### Surface energy, band gap, electron affinity and ionisation energy across films with (100) faces that contain oxygen

For 11 films with (100) faces that contain oxygen, we calculated the surface energy, band gap, electron affinity and ionisation energy. The calculations used PBE and were carried out in GPAW.

```
crystal          crystal structure    film  surface energy (J/m²)  band gap (eV)  electron affinity (eV)  ionisation energy (eV)
GeO2(100)                   rutile  11.2 Å                    0.8          1.764                    6.51                   8.270
TiO2(100)                 P4_2/mnm   7.0 Å                    0.7          2.083                    5.68                   7.758
MgTiO3(100)                   C2/m  19.0 Å                    0.2          3.376                    4.19                   7.565
HfTiO4(100)                 Pmn2_1   3.9 Å                    0.4          4.256                    3.31                   7.562
ZrHfTi2O8(100)               I-4m2  10.2 Å                    0.6          2.993                    4.03                   7.026
InBiO3(100)                   Pnma   9.1 Å                    0.6          1.828                    3.94                   5.767
NaAuO2(100)                   C2/m   8.9 Å                    0.2          0.905                    4.60                   5.509
NbCuO3(100)                   C2/m  10.2 Å                    0.3          1.398                    4.10                   5.493
PbSbBrO2(100)                 I4mm   5.9 Å                    0.4          1.169                    4.07                   5.235
ZrO2(100)                 P4_2/nmc   9.1 Å                    1.3          2.897                    2.16                   5.057
BaSrZrHfO6(100)                I-4   5.9 Å                    0.9          3.492                    1.43                   4.925
```

Crystals with a larger electron affinity tend to have a higher ionisation energy as well. NbCuO3(100) and HfTiO4(100) go against this tendency. NbCuO3(100) has the larger electron affinity, 4.10 eV against 3.31 eV. Yet its ionisation energy is lower, 5.493 eV against 7.562 eV. ZrHfTi2O8(100) and NbCuO3(100) have nearly the same electron affinity, 4.03 eV and 4.10 eV. Their ionisation energy differs clearly, 7.026 eV against 5.493 eV. The mean electron affinity comes to 2.54 eV for the 3 crystals that contain zirconium. It comes to 4.55 eV for all the others. The electron affinity spans a range from 1.43 eV for BaSrZrHfO6(100) to 6.51 eV for GeO2(100).